## Crystals of space group I4/mcm: calculated minimum direct gaps

Calculated with r2SCAN in GPAW 26.7.0, the minimum direct gaps of 8 crystals of space group I4/mcm are collected in the table below. The mean atomic mass is not a calculated result. It follows directly from the formula.

| crystal | minimum direct gap (eV) | mean atomic mass (u) |
|---|---|---|
| SrHfO3 | 4.719 | 62.82 |
| YScO3 | 3.488 | 36.37 |
| Tl3SeO4F | 3.315 | 86.12 |
| NaGaSe2 | 2.185 | 62.66 |
| KSn2I5 | 1.864 | 113.88 |
| InTlS2 | 1.177 | 95.83 |
| AlGaTe2 | 0.573 | 87.98 |
| CdPbS2 | 0.317 | 95.93 |

- At the top of the minimum direct gap range sits SrHfO3 with 4.719 eV. At the bottom is CdPbS2 with 0.317 eV.
- By and large, mean atomic mass decreases as minimum direct gap increases across these crystals.
- One exception: KSn2I5 has the larger minimum direct gap (1.864 eV against 0.573 eV for AlGaTe2), yet its mean atomic mass (113.88 u) is higher than that of AlGaTe2 (87.98 u).
- For the 3 entries that contain oxygen, the mean minimum direct gap comes to 3.841 eV. For the rest it is 1.223 eV.